# Table of band gap and mean nearest-neighbour distance for crystals that contain arsenic

The table below gives the band gap and mean nearest-neighbour distance for 11 crystals that contain arsenic, all of them calculated with r2SCAN in the unnamed code.

| crystal | band gap (eV) | mean nearest-neighbour distance (Å) |
|---|---|---|
| CoAsO3 (P4mm) | 0.000 | 1.889 |
| AlGaAsP3 (P3m1) | 0.000 | 2.353 |
| Cd2SiGeAsP3 (P1) | 1.413 | 2.355 |
| AlGa2As3 (P3m1) | 1.249 | 2.453 |
| AlGa5Sb2As4 (P1) | 0.711 | 2.485 |
| ZrCoAs (half-Heusler) | 1.370 | 2.513 |
| Ru2AsTe (Pmm2) | 0.000 | 2.521 |
| Al5Sb4As (R3m) | 0.830 | 2.607 |
| Sc3AgAs2Se2 (P-4m2) | 1.347 | 2.609 |
| NbSiAs (P4/nmm) | 0.000 | 2.612 |
| GaIn2SbAs2 (P3m1) | 0.000 | 2.614 |

The crystals AlGa5Sb2As4 and ZrCoAs have nearly the same mean nearest-neighbour distance, 2.485 Å and 2.513 Å, yet their band gaps differ clearly, 0.711 eV against 1.370 eV. The mean nearest-neighbour distance and the band gap show no consistent relation across these crystals.